**Calculated change in volume per atom and distance to the site's neighbours for point defects in crystals that contain silicon**

We ran PBE calculations in VASP for 15 point defects in crystals that contain silicon. The table gives the resulting change in volume per atom and distance to the site's neighbours for each of them.

```
crystal     crystal structure                      defect  change in volume (%)  mean distance to neighbours (Å)
SiGe2Sn3N8                 Pm                     12.5% C                   1.6                            1.942
Si13Ge                    R3m   P-doped, cell of 42 atoms                  -0.6                            2.357
MoSiC2                   P3m1  Cr-doped, cell of 32 atoms                  -1.0                            1.944
PdRuSi2                Pmn2_1                      25% Zn                   1.8                            2.591
LaSi                     Cmcm                    12.5% Zr                  -4.0                            3.371
Ti2Si3C5                 P3m1                    16.7% Nb                   0.6                            2.036
Ti2PdPtSi2             Pmn2_1  As-doped, cell of 24 atoms                   0.9                            2.639
Si4SnC5                  P3m1                       20% B                   4.2                            2.035
CdSiH6                    R-3  Al-doped, cell of 32 atoms                  -0.1                            1.747
CoPdSi4                P4/mmm                    12.5% Cu                   0.8                            2.419
Si3Ge5Sn2                 R3m                       20% C                 -10.0                            2.298
Co2NiSi6                P-3m1  Zn-doped, cell of 36 atoms                   0.8                            2.431
ZrTiSi4                  F222                    16.7% Hf                  -0.3                            2.762
Si3Sn                   P-4m2  Ga-doped, cell of 32 atoms                  -1.5                            2.426
PdPtSi           half-Heusler  Au-doped, cell of 24 atoms                   1.1                            2.542
```

If you sort the crystals by change in volume per atom, the distance to the site's neighbours does not rise or fall in any clear pattern.